### Table of mean nearest-neighbour distance and density for crystals of space group Immm

This table gives the mean nearest-neighbour distance and density of 17 crystals of space group Immm, as obtained from MACE-MPA-0 calculations carried out in MACE 0.3.16. The mean atomic mass in the table is not a result of the calculations. It follows directly from the chemical formula.

```
crystal,mean nearest-neighbour distance (Å),density (g/cm³),mean atomic mass (u)
BiSbTe3,3.11,7.1,142.7
Sb2Te3,3.07,6.4,125.3
FeW2B2,2.11,14.1,89.0
CsLi2I3,3.03,3.8,87.9
ZrHf2C3,2.33,10.5,80.7
Ta2VC3,2.16,11.8,74.8
Ag2PdO2,2.13,8.2,70.8
Rb5Br2Cl3,3.35,2.9,69.3
TaNb2CN2,2.18,10.1,67.8
HfNb2CN2,2.22,9.8,67.4
WMo2Si6,2.61,7.4,60.5
Zr2HfTiO8,2.04,5.9,44.7
VGe3S8,2.35,3.7,43.8
Sc3RhC4,1.88,5.1,35.7
TaNb3Al4O16,1.96,5.3,34.3
MgMn3F8,2.09,3.5,28.4
AlCoF5,1.83,3.6,25.8
```

Looking down the table, one sees that the mean atomic mass mostly follows the mean nearest-neighbour distance: crystals with a larger mean nearest-neighbour distance usually have a higher mean atomic mass. A comparison of WMo2Si6 with FeW2B2 runs against this tendency: WMo2Si6 has a larger mean nearest-neighbour distance (2.61 Å against 2.11 Å), and yet its mean atomic mass, 60.5 u, is lower than the 89.0 u of FeW2B2. Although the mean nearest-neighbour distance of FeW2B2 (2.11 Å) is close to that of MgMn3F8 (2.09 Å), the two differ clearly in mean atomic mass, with 89.0 u and 28.4 u.